# Calculated density of states near the Fermi level, volume per atom and formation energy: crystals that contain silicon

Each row is one of 12 crystals that contain silicon, with its density of states near the Fermi level, volume per atom and formation energy as calculated with PBE in CP2K 2026.2.

| crystal | structure | DOS within 0.2 eV of the Fermi level (states/eV per atom) | volume per atom (Å³) | formation energy (eV/atom) |
|---|---|---|---|---|
| Si2Ge3Pb5 | Cm | 0.16 | 32.56 | 0.2924 |
| SiGe2Pb | R3m | 0.15 | 27.50 | 0.2299 |
| LaPtSi | I4_1md | 0.67 | 22.55 | -1.1146 |
| SiSn2C | R3m | 0.20 | 22.27 | 0.6331 |
| TiSi | P6_3/mmc | 0.28 | 20.71 | -0.0799 |
| LuSi2 | P6/mmm | 0.55 | 18.28 | -0.4046 |
| PtIr3Si3Ge | Pm | 0.28 | 15.05 | -0.5848 |
| Si5Ge2C3 | Imm2 | 0.18 | 14.96 | 0.5408 |
| NbSi2 | Fddd | 0.32 | 14.85 | -0.5293 |
| PdSi | P2_13 | 0.33 | 14.62 | -0.3271 |
| Ni4SiGe | R-3m | 0.43 | 13.18 | -0.2497 |
| Co2NiSi6 | I4/mmm | 0.26 | 12.95 | -0.3863 |

If we look down the density of states near the Fermi level column, LaPtSi has the highest density of states near the Fermi level, 0.67 states/eV per atom, while SiGe2Pb has the lowest density of states near the Fermi level, 0.15 states/eV per atom. As a rough rule in this table, a higher formation energy goes along with a lower density of states near the Fermi level, with some exceptions. Not every pair fits. With -0.2497 eV/atom, Ni4SiGe has a higher formation energy than PtIr3Si3Ge (-0.5848 eV/atom), and still its density of states near the Fermi level of 0.43 states/eV per atom is higher than that of PtIr3Si3Ge, 0.28 states/eV per atom. Look also at SiSn2C and SiGe2Pb. With 0.6331 eV/atom against 0.2299 eV/atom, SiSn2C has the higher formation energy, but its density of states near the Fermi level of 0.20 states/eV per atom is higher than the 0.15 states/eV per atom of SiGe2Pb, so this pair breaks the tendency as well.